## Lead-doped crystals and their calculated maximum gap near the Fermi level and substitution energy

r2SCAN calculations with VASP were performed for 14 lead-doped crystals, and the resulting maximum gap near the Fermi level and substitution energy are given in the table.

```
crystal,crystal structure,defect,max. gap near the Fermi level (eV),substitution energy (eV)
Ag2O3,Fdd2,"Pb-doped, cell of 30 atoms",0.575,-2.378
InAgSe2,I-42d,"Pb-doped, cell of 32 atoms",0.534,0.763
AlSb,zinc blende,"Pb-doped, cell of 54 atoms",0.411,1.338
Al2In3As5,R3m,"Pb-doped, cell of 40 atoms",0.213,1.559
Al4Bi2O9,Pbam,"Pb-doped, cell of 30 atoms",2.968,1.577
CdP2,Pna2_1,"Pb-doped, cell of 24 atoms",0.724,1.754
BaIn2O4,P2_1/m,"Pb-doped, cell of 28 atoms",1.517,2.511
Al5GaAs3P3,P3m1,"Pb-doped, cell of 48 atoms",0.755,2.747
CaSe,rock salt,"Pb-doped, cell of 32 atoms",2.674,3.440
BaCaTi2O6,Amm2,"Pb-doped, cell of 40 atoms",2.670,4.373
ZnGa2O4,spinel,"Pb-doped, cell of 28 atoms",1.790,4.771
LaCrO3,R-3c,"Pb-doped, cell of 40 atoms",2.267,7.168
La2O3,P-3m1,"Pb-doped, cell of 45 atoms",3.042,7.256
SiO2,rutile,"Pb-doped, cell of 48 atoms",4.097,9.152
```

A higher substitution energy is generally accompanied by a larger maximum gap near the Fermi level, although the trend is not strict. An exception is provided by Pb-doped ZnGa2O4 and Pb-doped Al4Bi2O9: Pb-doped ZnGa2O4 has the higher substitution energy (4.771 eV against 1.577 eV), yet its maximum gap near the Fermi level is smaller (1.790 eV against 2.968 eV). With 9.152 eV, the substitution energy of Pb-doped SiO2 is the highest in the set. The lowest substitution energy, −2.378 eV, is calculated for Pb-doped Ag2O3. Similar substitution energies are obtained for Pb-doped Al2In3As5 and Pb-doped Al4Bi2O9 (1.559 eV against 1.577 eV), whereas their maximum gaps near the Fermi level are clearly distinct (0.213 eV against 2.968 eV).